We calculate the band gaps of 9 crystals that contain strontium with HSE06 in VASP, and the following table reports the results. The crystal structures used here come from an earlier relaxation with r2SCAN. The calculations do not produce the mean atomic mass. We obtain it from the formula.

```
crystal,structure,band gap (eV),mean atomic mass (u)
Ba3SrO8,Immm,4.04,52.3
SrCl2,Pnnm,6.76,52.8
SrP6,Pm-3m,0.00,39.1
BaSrSi,half-Heusler,0.60,84.3
SrRu2O6,P-31m,0.00,42.9
BaSr5O6,P-62m,4.33,56.0
Sr2HfPbO6,I4/m,3.90,65.7
SrCd2As2,P-3m1,0.87,92.5
SrPbPBr,Pmm2,0.72,101.4
```

In this table the band gap and the mean atomic mass show no clear relation.